**Computed lattice parameter b and density for a set of crystals of space group Pmma**

The table below lists the lattice parameter b and density of 8 crystals of space group Pmma, calculated with PBEsol in the unnamed code.

| crystal | b (Å) | density (g/cm³) |
|---|---|---|
| Ni2PtRu3 | 3.748 | 13.38 |
| ZrSnO4 | 3.225 | 6.08 |
| Mn3Ni2Pt | 3.253 | 10.35 |
| AgAu | 2.831 | 15.06 |
| Zr2TiSnO8 | 3.164 | 5.49 |
| ZrTiO4 | 3.109 | 4.86 |
| ZnAu | 3.040 | 14.23 |
| Fe3Ni2Pt | 3.624 | 11.37 |

No clear relation between the density and the lattice parameter b is apparent in these data. Those 3 crystals that contain nickel show a mean lattice parameter b of 3.542 Å, whereas the others show 3.074 Å. Among the crystals considered, Ni2PtRu3 has the largest lattice parameter b (3.748 Å) and AgAu the smallest (2.831 Å).